Computed band gaps for crystals of three elements

For 21 crystals of three elements, the band gaps given here were obtained from HSE06 calculations carried out with VASP. The geometries were taken from an earlier relaxation with PBEsol. The mean atomic mass is fixed by the formula of each crystal and is therefore not a calculated quantity.

| crystal | band gap (eV) | mean atomic mass (u) |
|---|---|---|
| ZrSiTe (P4/nmm) | 0.000 | 82.3 |
| Pb2TeSe (Pmma) | 0.000 | 155.2 |
| Ti4TaN5 (Immm) | 0.000 | 44.2 |
| Pt4TeSe7 (Cm) | 0.000 | 121.7 |
| CaAgAs (P6_3/mmc) | 0.432 | 74.3 |
| TiNiGe (half-Heusler) | 0.863 | 59.7 |
| InAlSb2 (Pmn2_1) | 1.193 | 96.3 |
| K2PtC2 (P-3m1) | 1.540 | 59.5 |
| Al5InAs6 (P3m1) | 1.809 | 58.3 |
| Ga3AsP2 (P3m1) | 2.065 | 57.7 |
| Al2AsP (F-43m) | 2.108 | 40.0 |
| MgZnSe2 (P3m1) | 2.805 | 61.9 |
| YInN2 (R-3m) | 2.825 | 57.9 |
| Na2PtH4 (I4/mmm) | 3.253 | 35.0 |
| Ca2NCl (R-3m) | 3.496 | 32.4 |
| CrCdO4 (I4_1/amd) | 3.496 | 38.1 |
| ZrTiO4 (I4_1/a) | 4.802 | 33.8 |
| Al5GaN6 (P3m1) | 4.824 | 24.1 |
| AlGaO3 (R-3) | 5.944 | 28.9 |
| Li2BrCl (P3m1) | 6.395 | 32.3 |
| AlPO4 (I-4) | 7.558 | 20.3 |

Averaged over the 4 entries that contain oxygen, the band gap is 5.450 eV, compared with 1.977 eV for the rest. In general, a higher mean atomic mass goes along with a smaller band gap in this set. The tendency does not hold for every pair. MgZnSe2 has the higher mean atomic mass (61.9 u against 44.2 u for Ti4TaN5), yet its band gap of 2.805 eV is larger than that of Ti4TaN5, at 0.000 eV.